Comparing maximum atomic spin moment, maximum shift of a host atom, defect formation energy and gap between filled and empty levels among point defects in crystals that contain thorium

Here we look at 8 point defects in crystals that contain thorium. Their maximum atomic spin moment, maximum shift of a host atom, defect formation energy and gap between filled and empty levels, as listed below, are results of calculations with PBEsol, performed in the unnamed plane-wave code.

| crystal | crystal structure | defect | max. spin moment of an atom (μB) | max. shift of a host atom (Å) | defect formation energy (eV) | gap between filled and empty levels (eV) |
|---|---|---|---|---|---|---|
| ThNa2F6 | P-62m | Na vacancy, cell of 26 atoms | 0.1 | 0.554 | 6.48 | 0.000 |
| ThCl4 | I4_1/amd | Cl vacancy, cell of 29 atoms | 0.2 | 1.543 | 3.60 | 0.045 |
| ThCs2Cl6 | P-3m1 | Cl vacancy, cell of 26 atoms | 0.2 | 0.260 | 4.35 | 0.353 |
| ThHf2O6 | P-31m | Hf interstitial, cell of 28 atoms | 0.3 | 0.273 | 3.46 | 0.050 |
| ThRbCuS3 | Cmcm | H interstitial, cell of 37 atoms | 0.3 | 0.070 | 1.70 | 0.467 |
| Th2CeO6 | Immm | Ce vacancy, cell of 35 atoms | 0.4 | 0.183 | 17.07 | 0.000 |
| ThSiO4 | I4_1/amd | Th vacancy, cell of 35 atoms | 0.4 | 0.116 | 19.30 | 0.000 |
| Th2SiGeO8 | I-4m2 | Si vacancy, cell of 47 atoms | 0.8 | 0.165 | 15.60 | 0.048 |

The table suggests an inverse connection between defect formation energy and gap between filled and empty levels. Crystals with a higher defect formation energy usually show a smaller gap between filled and empty levels. Not every crystal fits this picture. For the Cl vacancy in ThCs2Cl6 the defect formation energy is 4.35 eV, which is higher than the 3.60 eV of the Cl vacancy in ThCl4, but for the Cl vacancy in ThCl4 the gap between filled and empty levels is 0.045 eV, and that of the Cl vacancy in ThCs2Cl6, 0.353 eV, is larger. Of the crystals in the table, 4 contain oxygen. Their mean gap between filled and empty levels is 0.025 eV, whereas the remaining crystals have a mean of 0.216 eV.